I calculated the volume per atom, density and band gap of 10 crystals that contain bromine with TPSS in VASP 6.6.1, and the results are in the table below.

| crystal | volume per atom (Å³) | density (g/cm³) | band gap (eV) |
|---|---|---|---|
| TlBr (CsCl type) | 31.86 | 7.4 | 1.9 |
| CsBr (CsCl type) | 42.08 | 4.2 | 4.6 |
| K2PtBr6 (Fm-3m) | 33.25 | 4.2 | 1.4 |
| RbPbBr3 (cubic perovskite) | 42.54 | 4.2 | 1.9 |
| Cs3SbAsBr9 (P3m1) | 40.04 | 3.9 | 2.2 |
| RbBr (CsCl type) | 36.97 | 3.7 | 4.3 |
| Na4IBr3 (Pm-3m) | 29.34 | 3.2 | 4.2 |
| Mg2AsBr (P-6m2) | 26.33 | 3.2 | 0.7 |
| Na2BrCl (P4/mmm) | 24.99 | 2.7 | 4.9 |
| Mg2PBr (P-6m2) | 24.87 | 2.7 | 1.0 |

- Of all the crystals here, RbPbBr3 has the largest volume per atom (42.54 Å³), while Mg2PBr has the smallest (24.87 Å³).
- As a rule, a larger volume per atom goes with a higher density in this table, with some exceptions.
- Compare Cs3SbAsBr9 and TlBr: the volume per atom is larger for Cs3SbAsBr9 (40.04 Å³, against 31.86 Å³), but the density is lower (3.9 g/cm³, against 7.4 g/cm³).
- Density follows directly from two numbers, the mean atomic mass and the volume per atom: it is the first divided by the second, times 1.6605 when the mass is in u, the volume in Å³ and the density in g/cm³.